The density of states near the Fermi level and work function of 11 films that contain carbon are given below. Each value is a calculated result. The calculations used r2SCAN in GPAW 26.7.0. The geometry of each crystal was first relaxed with PBE.

```
crystal         crystal structure                     film  DOS within 0.2 eV of the Fermi level (states/eV per atom)  work function (eV)
Mo6C5(110)                   C2/m                    4.4 Å                                                       0.75                3.92
TaVC(11-20)                  P3m1                    7.6 Å                                                       0.69                3.57
WMoC(010)                  Pna2_1                    6.1 Å                                                       0.67                4.25
HfTi2C3(10-10)              P-3m1                   10.9 Å                                                       0.44                4.04
SiGeC(010)                   C2/m                    5.1 Å                                                       0.40                4.61
TaC(001)                rock salt                   17.9 Å                                                       0.31                3.54
Hf2Nb3C5(001)                   –  11 Å, Hf at the surface                                                       0.27                3.29
Si2GeC(11-20)                 R3m                    6.8 Å                                                       0.22                4.61
HfNbC2(010)                  Pmmn                    9.1 Å                                                       0.22                3.66
HfTiC2(001)                     –   9 Å, Hf at the surface                                                       0.17                3.94
Hf3Nb2C5(001)                   –  12 Å, Nb at the surface                                                       0.16                3.63
```

3 crystals contain niobium. Their mean work function is 3.53 eV. The mean for the others is 4.06 eV. In this table, the density of states near the Fermi level and the work function show no clear relation.